Results for crystals of four elements: maximum atomic spin moments

For 20 crystals of four elements, maximum atomic spin moments were calculated with r2SCAN in VASP. The table sums up what came out. Structural relaxation was done separately and earlier, with PBE+U. The mean atomic mass column is worked out from the formula and is not an output of the calculations.

| crystal | structure | max. spin moment of an atom (μB) | mean atomic mass (u) |
|---|---|---|---|
| Rb2VO3F | Pnma | 0.00 | 41.27 |
| Cs2VW3O12 | Cm | 0.94 | 58.90 |
| SrLa2Ni2O7 | I4/mmm | 1.08 | 49.57 |
| CrNi4GeO8 | F-43m | 1.69 | 34.81 |
| Na2ScNiF7 | Imma | 1.76 | 25.69 |
| NaLi2NiF6 | P2_1/c | 2.21 | 20.96 |
| Cr2CoAs2O10 | P2_1/c | 2.78 | 31.52 |
| BaCr2Al2O7 | Cmcm | 2.89 | 33.94 |
| CoAgAs2O7 | P2_1 | 2.89 | 38.97 |
| CsCoSi3O8 | C2 | 3.04 | 31.08 |
| SrMn2Cr2O8 | C2/m | 3.04 | 33.04 |
| MgFeAs2O7 | C2 | 3.67 | 31.09 |
| SrFeGe2O6 | C2/c | 3.67 | 38.47 |
| Li2TiMn3O8 | Cmc2_1 | 3.69 | 25.33 |
| NaMgMnF6 | C2/c | 3.74 | 24.02 |
| Mn2Fe2Sb2O9 | P2_1/c | 3.95 | 40.61 |
| Na2Fe2B2O7 | P-31c | 3.98 | 22.41 |
| Fe2NiIrO6 | P-1 | 4.00 | 45.86 |
| Mn2In6PtO8 | Fm-3m | 4.36 | 65.99 |
| Mn3BPO7 | Cm | 4.57 | 26.55 |

Knowing the maximum atomic spin moment of a crystal here tells you little about its mean atomic mass. For Mn2Fe2Sb2O9 and Na2Fe2B2O7 the maximum atomic spin moment is almost equal (3.95 μB vs. 3.98 μB), whereas the mean atomic mass is clearly different (40.61 u vs. 22.41 u). For maximum atomic spin moment, the mean is 3.89 μB across the 6 crystals that contain manganese and 2.47 μB across the others.

These results say nothing about whether each crystal can be made. A few of them exist only on paper.